## Cadmium-doped crystals: distance to the site's neighbours and change in volume per atom

We compute the distance to the site's neighbours and change in volume per atom of 13 cadmium-doped crystals with PBEsol, using VASP, and collect the results in the table.

```json
[
  {"crystal": "In3Ag3Hg2Te8", "crystal structure": "P-4", "defect": "Cd-doped, cell of 32 atoms", "mean distance to neighbours (Å)": 2.8082, "change in volume (%)": -0.07},
  {"crystal": "TiAl", "crystal structure": "Pmmm", "defect": "Cd-doped, cell of 24 atoms", "mean distance to neighbours (Å)": 2.9021, "change in volume (%)": 1.15},
  {"crystal": "InBP2", "crystal structure": "P3m1", "defect": "Cd-doped, cell of 36 atoms", "mean distance to neighbours (Å)": 2.4510, "change in volume (%)": -1.08},
  {"crystal": "Al2GaP2N", "crystal structure": "P3m1", "defect": "Cd-doped, cell of 24 atoms", "mean distance to neighbours (Å)": 2.4103, "change in volume (%)": 1.46},
  {"crystal": "Li3MnO2F2", "crystal structure": "Cmmm", "defect": "Cd-doped, cell of 32 atoms", "mean distance to neighbours (Å)": 2.1381, "change in volume (%)": 3.41},
  {"crystal": "Al2Ga2AsP3", "crystal structure": "Fmm2", "defect": "Cd-doped, cell of 32 atoms", "mean distance to neighbours (Å)": 2.5220, "change in volume (%)": 1.10},
  {"crystal": "LiZn3SbO6", "crystal structure": "R-3c", "defect": "Cd-doped, cell of 44 atoms", "mean distance to neighbours (Å)": 2.3236, "change in volume (%)": 3.24},
  {"crystal": "Cu2Ag", "crystal structure": "P-3m1", "defect": "Cd-doped, cell of 27 atoms", "mean distance to neighbours (Å)": 2.7165, "change in volume (%)": 0.78},
  {"crystal": "Ba2Sn", "crystal structure": "Pnma", "defect": "Cd-doped, cell of 24 atoms", "mean distance to neighbours (Å)": 3.7047, "change in volume (%)": -1.10},
  {"crystal": "Ga3SbAsP", "crystal structure": "Imm2", "defect": "Cd-doped, cell of 30 atoms", "mean distance to neighbours (Å)": 2.6300, "change in volume (%)": 0.97},
  {"crystal": "Y2Sc5InN8", "crystal structure": "C222", "defect": "Cd-doped, cell of 32 atoms", "mean distance to neighbours (Å)": 2.4289, "change in volume (%)": 1.10},
  {"crystal": "Sc5AlN6", "crystal structure": "P2/m", "defect": "Cd-doped, cell of 24 atoms", "mean distance to neighbours (Å)": 2.3617, "change in volume (%)": 1.42},
  {"crystal": "AlGaSbAs", "crystal structure": "P3m1", "defect": "Cd-doped, cell of 36 atoms", "mean distance to neighbours (Å)": 2.6853, "change in volume (%)": 0.43}
]
```

The distance to the site's neighbours reaches its maximum for Cd-doped Ba2Sn (3.7047 Å) and its minimum for Cd-doped Li3MnO2F2 (2.1381 Å). Crystals with a larger distance to the site's neighbours mostly have a smaller change in volume per atom. One exception involves Cd-doped TiAl and Cd-doped InBP2. The distance to the site's neighbours of Cd-doped TiAl is larger (2.9021 Å against 2.4510 Å), but its change in volume per atom is larger (1.15 % against -1.08 %). A distance to the site's neighbours of 2.4510 Å for Cd-doped InBP2 and 2.4289 Å for Cd-doped Y2Sc5InN8 puts the two close together, but the change in volume per atom sets them apart: -1.08 % against 1.10 %.